# Fermi velocities of crystals of the CsCl type that contain copper

The values in the table were obtained from LDA calculations in FLEUR and cover the Fermi velocities of 7 crystals of the CsCl type that contain copper. The calculations started from crystal structures that had been relaxed with PBE. The mean atomic mass was taken from the chemical formula and was not calculated.

| crystal | mean Fermi velocity (×10⁵ m/s) | mean atomic mass (u) |
|---|---|---|
| ZrCu | 2.85 | 77.39 |
| EuCu | 3.04 | 107.75 |
| GdCu | 4.01 | 110.40 |
| BaCu | 5.02 | 100.44 |
| YCu | 5.68 | 76.23 |
| AlCu | 8.66 | 45.26 |
| ZnCu | 12.85 | 64.46 |

A higher Fermi velocity tended to go with a lower mean atomic mass in this set. Against this tendency, GdCu had a higher Fermi velocity than ZrCu (4.01 ×10⁵ m/s against 2.85 ×10⁵ m/s) but a mean atomic mass that was higher (110.40 u against 77.39 u). Of the crystals in the table, ZnCu had the highest Fermi velocity, at 12.85 ×10⁵ m/s, and ZrCu the lowest Fermi velocity, at 2.85 ×10⁵ m/s.